The following table gives calculated values for 15 films that contain gallium: the ionisation energy and band gap, obtained with PBE0@PBE in GPAW. All crystal structures had first been relaxed with PBE, and the calculations start from these.

```
crystal           crystal structure    film  ionisation energy (eV)  band gap (eV)
Ga3SbAsP(010)                    Cm   6.2 Å                     5.7           1.56
GaAlSb2(11-20)                  R3m   8.8 Å                     5.3           1.88
GaAs(10-10)                wurtzite  14.0 Å                     5.6           2.01
AlGa2As3(010)                  Imm2  12.2 Å                     5.8           2.28
AlGaInAs3(010)                 Imm2   8.3 Å                     5.8           2.39
Al2GaAsP2(11-20)               P3m1   7.9 Å                     6.2           2.59
Al3Ga2As2P3(100)               Imm2   7.9 Å                     6.2           2.63
GaP(10-10)                 wurtzite  10.1 Å                     6.0           2.86
Ga5AsP4(010)                     Cm   3.9 Å                     6.3           3.25
GaN(110)                zinc blende   9.7 Å                     7.0           3.31
AgGaS2(110)                   I-42d   8.2 Å                     7.2           3.41
GaAlP2(11-20)                  P3m1   3.9 Å                     6.7           3.59
GaInO3(0001)                    R-3  19.1 Å                     7.8           3.73
AlGaWO6(100)                P-42_1m   4.6 Å                     9.4           5.11
AlGaO3(0001)                    R-3   4.5 Å                     7.6           5.16
```

The ionisation energy ranges from 5.3 eV for GaAlSb2(11-20) to 9.4 eV for AlGaWO6(100). On the whole, the band gap and the ionisation energy rise together: where the band gap is larger, the ionisation energy is mostly higher too. Compare GaP(10-10) with Al2GaAsP2(11-20): the band gap is larger for GaP(10-10) (2.86 eV) than for Al2GaAsP2(11-20) (2.59 eV), while the ionisation energy of GaP(10-10) (6.0 eV) is lower than that of Al2GaAsP2(11-20) (6.2 eV). This is an exception to the tendency. A mean ionisation energy of 8.3 eV is found for the 3 crystals that contain oxygen, against 6.2 eV for the remaining ones.